### Calculated mean nearest-neighbour distance and surface energy of films with (0001) faces that contain nickel

The table below gives the mean nearest-neighbour distance and surface energy of 15 films with (0001) faces that contain nickel, calculated with PET-OMat-S in UPET 0.3.1.

```
crystal         crystal structure    film  mean nearest-neighbour distance (Å)  surface energy (J/m²)
In3Ni2(0001)                P-3m1   5.4 Å                                 2.66                    0.9
MnNiO3(0001)                  R-3  13.7 Å                                 1.93                    0.9
Ni3S2(0001)                   R32   7.0 Å                                 2.21                    1.1
Ga3Ni2(0001)                P-3m1   4.9 Å                                 2.50                    1.2
Ni3Sn(0001)              P6_3/mmc   4.2 Å                                 2.51                    1.3
Al3Ni2(0001)                P-3m1  14.8 Å                                 2.43                    1.7
TiNiO3(0001)                  R-3  13.8 Å                                 1.88                    1.8
CoNi2(0001)             CdI2 type   6.0 Å                                 2.45                    1.9
Ni(0001)                      hcp   6.0 Å                                 2.46                    2.0
NiIr2(0001)             CdI2 type  12.8 Å                                 2.56                    2.0
TiNi3(0001)              P6_3/mmc   6.2 Å                                 2.50                    2.1
Fe4CoNi2(0001)               R-3m  11.5 Å                                 2.37                    2.2
Fe2Ni9Pt(0001)              P-3m1  18.6 Å                                 2.49                    2.2
Fe3Ni2(0001)                 R-3m   4.0 Å                                 2.34                    2.3
NiRe3(0001)              P6_3/mmc   8.7 Å                                 2.60                    2.8
```

Across these crystals, the surface energy and the mean nearest-neighbour distance vary without any clear relation to each other. Of the crystals in the table, In3Ni2(0001) has the largest mean nearest-neighbour distance, at 2.66 Å, and TiNiO3(0001) has the smallest mean nearest-neighbour distance, at 1.88 Å.